Here are 13 crystals that contain scandium with their formation energy, mean nearest-neighbour distance and longitudinal speed of sound, calculated with MACE-MPA-0 using MACE. The average atomic mass column needs no calculation beyond the formula itself.

\begin{tabular}{lrrrr}
\hline
crystal & mean atomic mass (u) & formation energy (eV/atom) & mean nearest-neighbour distance (Å) & longitudinal speed of sound (km/s) \\
\hline
ScAlSi2O7 (C2) & 21.8 & -3.16 & 1.71 & 8.87 \\
ScTiInSiO7 (P1) & 31.6 & -2.92 & 1.80 & 7.04 \\
Sc3Al3Ga2N8 (Pm) & 29.2 & -1.25 & 1.95 & 7.83 \\
ScGa5N6 (R3) & 39.8 & -0.69 & 1.97 & 6.90 \\
ScAl2BiO6 (R3) & 40.4 & -2.77 & 1.97 & 6.51 \\
Lu2ScNbO7 (Cm) & 54.5 & -3.47 & 1.98 & 5.26 \\
Sc2TaNbO8 (Pnc2) & 41.0 & -3.21 & 1.98 & 7.38 \\
ScZn3InO6 (R3m) & 41.1 & -2.04 & 2.02 & 6.01 \\
ScIn2N3 (Cc) & 52.8 & -0.53 & 2.13 & 5.57 \\
Sc3TlB (Pm-3m) & 70.0 & -0.36 & 2.53 & 4.54 \\
LuSc3S4 (Pm-3m) & 54.8 & -1.87 & 2.63 & 5.97 \\
Sc4PdPt3Sb4 (P-43m) & 113.2 & -1.14 & 2.75 & 4.43 \\
Sc3HfAl2Ga2 (C2/m) & 63.3 & -0.47 & 2.96 & 5.26 \\
\hline
\end{tabular}

In terms of mean nearest-neighbour distance, the range runs from 1.71 Å for ScAlSi2O7 up to 2.96 Å for Sc3HfAl2Ga2. Broadly speaking, a crystal with a higher mean atomic mass also has a larger mean nearest-neighbour distance, but the pattern is not strict. Against this, Lu2ScNbO7 has a higher mean atomic mass than ScZn3InO6 (54.5 u against 41.1 u), while its mean nearest-neighbour distance is smaller: 1.98 Å against 2.02 Å. Although Lu2ScNbO7 and LuSc3S4 are nearly matched in mean atomic mass (54.5 u and 54.8 u), their mean nearest-neighbour distance is quite different, 1.98 Å for Lu2ScNbO7 and 2.63 Å for LuSc3S4.